# Results for crystals that contain arsenic: bulk modulus and density

I ran PBE+D4 calculations in CP2K for 12 crystals that contain arsenic, and the table gives the resulting bulk modulus and density. Note that the mean atomic mass column comes from the chemical formula, not from the calculations.

```
crystal       structure  bulk modulus (GPa)  mean atomic mass (u)  density (g/cm³)
In3SbAs2          I-4m2                  49                 102.7              5.5
InAs        zinc blende                  54                  94.9              5.5
In5As4P             R3m                  56                  90.5              5.3
AlInSbAs           Pmm2                  54                  84.6              4.9
In2AsP              R3m                  58                  83.9              5.1
In3AsP2            Imm2                  61                  80.2              5.0
AlGaSbAs            R3m                  59                  73.3              4.7
Al2InAs3           P3m1                  66                  65.6              4.4
AlIn2AsP2          P3m1                  67                  65.6              4.4
Al3BSb2As2         Amm2                  70                  60.6              4.3
Al2GaAs3           P3m1                  72                  58.1              4.2
Al3BAs4           P-43m                  81                  48.9              4.0
```

On the whole, the density follows the mean atomic mass: where the mean atomic mass is higher, the density is usually higher too. This does not hold for AlInSbAs and In2AsP. Although the mean atomic mass of AlInSbAs is higher (84.6 u compared with 83.9 u), its density is lower (4.9 g/cm³ compared with 5.1 g/cm³). For AlInSbAs, the higher mean atomic mass is outweighed by a larger volume per atom, 28.7 Å³ as opposed to 27.3 Å³ for In2AsP. As density is mean atomic mass over volume per atom, this accounts for AlInSbAs being the less dense crystal. Of the crystals listed, 7 contain aluminium. Their mean density is 4.4 g/cm³, while the others have a mean of 5.3 g/cm³.